Computed with WC (GPAW): volume per atom, band gap and effective electron mass for 7 crystals that contain barium.

| crystal | volume per atom (Å³) | band gap (eV) | electron mass (mₑ) |
|---|---|---|---|
| Ba2TiPbO6 (Fm-3m) | 14.02 | 1.629 | 0.380 |
| BaLiPdH3 (P6_3/mmc) | 14.24 | 1.228 | 0.381 |
| Ba2NaLiPd2H6 (P-3m1) | 14.94 | 1.244 | 0.435 |
| BaO2 (I4/mmm) | 16.28 | 2.040 | 0.546 |
| Ba3SnO4 (Amm2) | 19.93 | 1.481 | 1.116 |
| BaMg2P2 (P-3m1) | 24.64 | 1.053 | 0.378 |
| BaSe (CsCl type) | 30.36 | 1.041 | 0.288 |

- A larger effective electron mass usually goes with a larger band gap.
- Compare Ba2NaLiPd2H6 and Ba2TiPbO6: the effective electron mass of Ba2NaLiPd2H6 is larger (0.435 mₑ against 0.380 mₑ), while its band gap is smaller (1.244 eV against 1.629 eV).
- The effective electron mass averages 0.681 mₑ over the 3 crystals that contain oxygen and 0.370 mₑ over the rest.
- The effective electron mass of Ba2TiPbO6 and BaMg2P2 is nearly the same, 0.380 mₑ vs 0.378 mₑ, while the band gap is 1.629 eV vs 1.053 eV.

Some of these crystals exist only on paper, and calculations of this kind can't show which of them can be made.